Outward shift of the neighbours, defect formation energy, gap between filled and empty levels and maximum shift of a host atom computed for point defects in crystals that contain zinc

For 8 point defects in crystals that contain zinc, outward shift of the neighbours, defect formation energy, gap between filled and empty levels and maximum shift of a host atom were calculated with r2SCAN using the unnamed plane-wave code and are tabulated below.

```
crystal      crystal structure                                                       defect  mean outward shift of neighbours (Å)  defect formation energy (eV)  gap between filled and empty levels (eV)  max. shift of a host atom (Å)
Mg2ZnHgO4                 Amm2                                 Zn vacancy, cell of 31 atoms                                 0.617                          5.93                                     0.158                            1.3
TiZnO3                     R-3                                  O vacancy, cell of 39 atoms                                −0.120                          5.42                                     1.512                            0.6
ZnCd3S4                  P-43m                                  S vacancy, cell of 31 atoms                                −0.253                          2.85                                     2.237                            0.6
MgZnO2                     R3m                                 Zn vacancy, cell of 27 atoms                                 0.235                          6.45                                     0.000                            0.3
ZnF2                  P4_2/mnm                                 Zn vacancy, cell of 23 atoms                                 0.167                          0.87                                     0.000                            0.2
ZnCd3Te2Se2               P3m1  Cd-on-Se antisite (next to 1 Cd and 3 Zn), cell of 32 atoms                                 0.148                          3.48                                     0.021                            0.2
KLaZnH6                   P3m1                                  K vacancy, cell of 53 atoms                                 0.001                          2.42                                     0.000                            0.1
Zn2BeTeSe2                P3m1                  Zn vacancy (next to 4 Se), cell of 23 atoms                                −0.072                          3.27                                     0.000                            0.1
```

Where the maximum shift of a host atom is larger, the gap between filled and empty levels is mostly larger as well. The Zn vacancy in Mg2ZnHgO4 is an exception: its maximum shift of a host atom is larger than that of the S vacancy in ZnCd3S4 (1.3 Å against 0.6 Å), yet its gap between filled and empty levels is smaller (0.158 eV against 2.237 eV).

The defects are neutral, and their energies refer to atoms exchanged with the pure elements.